# Computed distance to the site's neighbours and change in volume per atom across platinum-doped crystals

The table lists the distance to the site's neighbours and change in volume per atom of 14 platinum-doped crystals, calculated with PET-OMAD-S in UPET 0.3.1.

| crystal | crystal structure | defect | mean distance to neighbours (Å) | change in volume (%) |
|---|---|---|---|---|
| Ti2ZnPd | P4/mmm | Pt-doped, −1% biaxial strain in the (001) plane, cell of 32 atoms | 2.89 | 0.0 |
| Ag | fcc | Pt-doped, cell of 27 atoms | 2.85 | −0.5 |
| AgAuPd2 | P2/m | Pt-doped, cell of 32 atoms | 2.80 | 0.1 |
| HfIr3 | Cu3Au type | Pt-doped, cell of 32 atoms | 2.78 | 0.1 |
| ZnPd | P4/mmm | Pt-doped, cell of 32 atoms | 2.71 | 0.1 |
| VIr | P4/mmm | Pt-doped, cell of 32 atoms | 2.69 | 0.2 |
| Cr3Ir | Pm-3n | Pt-doped, cell of 32 atoms | 2.59 | 0.2 |
| VCr | CsCl type | Pt-doped, cell of 32 atoms | 2.57 | 1.1 |
| NiSi | Pmmn | Pt-doped, cell of 32 atoms | 2.55 | 2.3 |
| CaAl8Au4Si | P4mm | Pt-doped, cell of 28 atoms | 2.48 | −0.5 |
| InCuSe2 | I-42d | Pt-doped, cell of 32 atoms | 2.45 | −1.9 |
| LaRu2Si2 | I4/mmm | Pt-doped, cell of 25 atoms | 2.44 | 0.0 |
| Ge3N4 | P6_3/m | Pt-doped, cell of 28 atoms | 2.00 | −0.4 |
| CuH | wurtzite | Pt-doped, cell of 36 atoms | 1.78 | 1.2 |

Of all entries, Pt-doped NiSi reaches the largest change in volume per atom (2.3 %) and Pt-doped InCuSe2 the smallest (−1.9 %). The change in volume per atom does not follow the distance to the site's neighbours in any clear way here. The distance to the site's neighbours barely differs between Pt-doped Cr3Ir (2.59 Å) and Pt-doped NiSi (2.55 Å), while the change in volume per atom does: 0.2 % against 2.3 %.